## Computed formation energy, mean nearest-neighbour distance and density of crystals of space group C222

For 12 crystals of space group C222 I ran r2SCAN calculations in VASP 6.6.1. The table gives the resulting formation energy, mean nearest-neighbour distance and density. The mean atomic mass is not computed. I derived it from the formula.

| crystal | formation energy (eV/atom) | mean nearest-neighbour distance (Å) | mean atomic mass (u) | density (g/cm³) |
|---|---|---|---|---|
| Zr2HfSiO8 | -3.463 | 1.91 | 43 | 5.663 |
| Zr2HfSnO8 | -3.296 | 2.06 | 51 | 5.960 |
| Zr2HfGeO8 | -3.251 | 1.98 | 47 | 5.879 |
| ZrHfNb2O8 | -3.221 | 2.04 | 49 | 5.920 |
| TiGe2O6 | -2.230 | 1.76 | 32 | 2.973 |
| Mg6Te4SeS | -1.196 | 2.65 | 64 | 3.508 |
| Ti2VMoSi8 | -0.469 | 2.49 | 39 | 4.814 |
| WMo2Si6 | -0.368 | 2.56 | 60 | 7.544 |
| HfTa2Ge6 | -0.286 | 2.68 | 108 | 10.956 |
| Al8CoCu3 | -0.213 | 2.45 | 39 | 4.575 |
| AuSn2Bi2 | 0.095 | 2.95 | 170 | 10.110 |
| Si5Pb3 | 0.418 | 2.63 | 95 | 7.128 |

Of all entries, AuSn2Bi2 has the largest mean nearest-neighbour distance (2.95 Å) and TiGe2O6 the smallest (1.76 Å). A higher mean atomic mass tends to go with a larger mean nearest-neighbour distance, though not in every case. ZrHfNb2O8 and Ti2VMoSi8 go against this. ZrHfNb2O8 has the higher mean atomic mass (49 u against 39 u), yet its mean nearest-neighbour distance is smaller: 2.04 Å against 2.49 Å. I see one more departure in Zr2HfGeO8 and Al8CoCu3. Although Zr2HfGeO8 has the higher mean atomic mass at 47 u (Al8CoCu3: 39 u), the mean nearest-neighbour distance of Zr2HfGeO8 is smaller, at 1.98 Å compared with 2.45 Å for Al8CoCu3. Along the group series Zr2HfSiO8 1.91 Å, Zr2HfGeO8 1.98 Å, Zr2HfSnO8 2.06 Å, the mean nearest-neighbour distance grows without a break. Whether each of these crystals can be made is open. Calculations of this kind do not answer it, and some crystals are purely theoretical.